### Band gap, bulk modulus, Young's modulus and Poisson's ratio for crystals of space group Pm-3m that contain selenium

The table below lists the band gap, bulk modulus, Young's modulus and Poisson's ratio of 14 crystals of space group Pm-3m that contain selenium, all calculated with r2SCAN in VASP.

```
crystal	band gap (eV)	bulk modulus (GPa)	Young's modulus (GPa)	Poisson's ratio
K8Se3S	2.575	18	23.0	0.29
K3SeF	2.949	26	40.7	0.24
Pb4Te3Se	0.388	46	67.8	0.25
Pb4TeSe3	0.516	50	72.0	0.26
Ca3SnSe4	0.292	53	81.2	0.24
CaSn3Se4	0.000	53	76.0	0.26
Ca4Se3S	2.600	54	85.6	0.23
Sn3PbSe4	0.000	54	76.5	0.26
Ca3MgSe4	1.800	54	90.9	0.22
Ca4SeS3	2.744	58	100.0	0.21
CaMg3Se4	2.131	62	103.5	0.22
LaY3Se4	0.000	82	87.0	0.32
Pt4Se3S	0.000	150	107.8	0.38
Pt4SeS3	0.000	161	110.6	0.39
```

Of the crystals in the table, 3 contain tin. Their mean band gap is 0.097 eV, compared with 1.428 eV for all the others. On the whole, the Poisson's ratio decreases as the band gap increases. Not every pair follows this. Although K8Se3S has a larger band gap than Ca3SnSe4 (2.575 eV against 0.292 eV), its Poisson's ratio is higher (0.29 against 0.24). Another exception is found when we compare K3SeF with Ca3MgSe4. The band gap of K3SeF is larger, 2.949 eV against 1.800 eV, but its Poisson's ratio is higher: 0.24 for K3SeF and 0.22 for Ca3MgSe4.